We calculated the density of states near the Fermi level and work function of 8 films with (100) faces with optB88-vdW. The calculations were run in CP2K, and the results are collected in the table below. All structures were first relaxed with r2SCAN. Only then were the listed properties calculated, with a different method.

```
crystal,crystal structure,film,DOS within 0.2 eV of the Fermi level (states/eV per atom),work function (eV)
Ta8Pt(100),I4/mmm,4.8 Å,1.1,3.96
Nb2C(100),Pnma,5.4 Å,1.0,3.55
Nb8Au(100),I4/mmm,4.8 Å,1.0,3.88
TaWN2(100),Imm2,4.3 Å,0.9,4.39
WSiGe(100),I4mm,8.1 Å,0.5,4.92
SrCu2Sb2(100),P4/nmm,9.0 Å,0.4,4.19
RuB2(100),Pmmn,5.7 Å,0.4,5.27
NiSi(100),Pmmn,4.4 Å,0.3,4.71
```

Of the crystals listed, Ta8Pt(100) has the highest density of states near the Fermi level, at 1.1 states/eV per atom, and NiSi(100) has the lowest density of states near the Fermi level, at 0.3 states/eV per atom. The work function and the density of states near the Fermi level tend to run in opposite directions here. Where the work function is larger, the density of states near the Fermi level is mostly lower. Compare Ta8Pt(100) with Nb2C(100): the work function of Ta8Pt(100) is larger (3.96 eV against 3.55 eV), while its density of states near the Fermi level is higher (1.1 states/eV per atom against 1.0 states/eV per atom). This runs against the tendency.